Crystals of space group I-42m that contain sulfur: lattice parameter a and band gap

This table covers 10 crystals of space group I-42m that contain sulfur. Listed are lattice parameter a and band gap, calculated at the PBEsol level with VASP 6.6.1. Mean atomic mass comes directly from the chemical formula, not from the calculations.

```
crystal,a (Å),mean atomic mass (u),band gap (eV)
Cu2HgSnS4,5.540,71.83,0.00
KNa2SbS4,7.116,41.88,1.93
Na2CdSiS4,5.469,39.34,1.81
BaSrPb2S6,6.929,83.17,0.00
FeCu2SnS4,5.384,53.74,0.00
HfSn3S8,6.073,65.92,0.00
Li2CdSiS4,5.430,35.33,2.58
ZrZnCu2S4,5.433,51.49,1.06
TiZnCu2S4,5.318,46.07,0.61
K2CdSiS4,5.523,43.37,1.49
```

Down the group, band gap falls at each step: Li2CdSiS4 2.58 eV, Na2CdSiS4 1.81 eV, K2CdSiS4 1.49 eV. Mean atomic mass generally runs against band gap: crystals whose band gap is larger mostly have a lower mean atomic mass. Compare KNa2SbS4 and Na2CdSiS4: KNa2SbS4 has the larger band gap (1.93 eV, 1.81 eV), yet its mean atomic mass of 41.88 u is higher than that of Na2CdSiS4, 39.34 u. Mean band gap is 1.96 eV for the 3 crystals that contain cadmium and 0.51 eV for the rest.

Band gaps calculated with PBEsol are usually smaller than measured ones.